MACE-MPA-0 calculations performed in MACE provide the volume per atom, elastic constant C44 and elastic constant C12 of the 14 crystals of four elements collected here.

```
crystal      structure  volume per atom (Å³)  C44 (GPa)  C12 (GPa)
HfV5CN5           P3m1                   9.6     107.39        155
Hf2SiGeO8          I-4                  10.3      76.57        168
InB2PN2           P3m1                  10.9      30.33        483
Zr2HfCN2          P3m1                  12.3     177.27        149
NbVSiC          P4/mmm                  12.6      34.98        262
Li2ScTaCo4        R-3m                  13.0      45.56         98
Fe2NiCuPt4      P4/mmm                  13.9     107.33        126
CoNi4Pd8Pt3        R3m                  14.2      51.02        143
Ti2SnPbO6         P4mm                  14.6      25.95         36
Sr3HfMoO7         I4mm                  14.6      55.66         67
Sr2NbPbO6       P4/mmm                  15.4      37.65        100
Mg6Zn2BN        P4/mmm                  16.7      20.75         23
RbLiNb2O6           R3                  17.0       6.58         64
Mg2ZnCdSe4        R-3m                  21.2      26.60         48
```

Elastic constant C12 and volume per atom are negatively correlated in this set: crystals whose elastic constant C12 is higher mostly have a smaller volume per atom. InB2PN2 and HfV5CN5 run counter to this tendency. With 483 GPa, InB2PN2 has a higher elastic constant C12 than HfV5CN5 with 155 GPa, but a larger volume per atom: 10.9 Å³ compared with 9.6 Å³.